Gap between filled and empty levels and substitution energy of caesium-doped crystals

The table below lists gap between filled and empty levels and substitution energy for 11 caesium-doped crystals, all calculated with r2SCAN in VASP.

| crystal | crystal structure | defect | gap between filled and empty levels (eV) | substitution energy (eV) |
|---|---|---|---|---|
| K2SiF6 | Fm-3m | Cs-doped, cell of 36 atoms | 8.48 | 0.2 |
| KReO4 | I4_1/a | Cs-doped, cell of 24 atoms | 4.43 | 0.2 |
| K3Nb3B2O12 | P31m | Cs-doped, cell of 40 atoms | 2.97 | 0.5 |
| Rb2SnBr6 | Fm-3m | Cs-doped, cell of 36 atoms | 1.70 | -0.2 |
| Ba2ZrO4 | I4/mmm | Cs-doped, cell of 35 atoms | 0.00 | 4.8 |
| Ba2MgAs2 | Cmc2_1 | Cs-doped, cell of 30 atoms | 0.00 | 2.8 |
| BaWO4 | I4_1/a | Cs-doped, cell of 24 atoms | 0.00 | 6.2 |
| BaY2O4 | spinel | Cs-doped, cell of 56 atoms | 0.00 | 5.4 |
| BaYAgTe3 | Cmcm | Cs-doped, cell of 36 atoms | 0.00 | 2.4 |
| BaScGeH | P-6m2 | Cs-doped, cell of 32 atoms | 0.00 | 2.2 |
| BaCu2O2 | I4_1/amd | Cs-doped, cell of 30 atoms | 0.00 | 3.0 |

Crystals with a larger gap between filled and empty levels tend to have a lower substitution energy. Cs-doped K2SiF6 runs against this tendency: its gap between filled and empty levels of 8.48 eV is larger than that of Cs-doped Rb2SnBr6 (1.70 eV), yet its substitution energy, 0.2 eV, is higher than the -0.2 eV of Cs-doped Rb2SnBr6. Split by whether they contain barium, the crystals give mean substitution energies of 3.8 eV for the 7 that do and 0.2 eV for the others.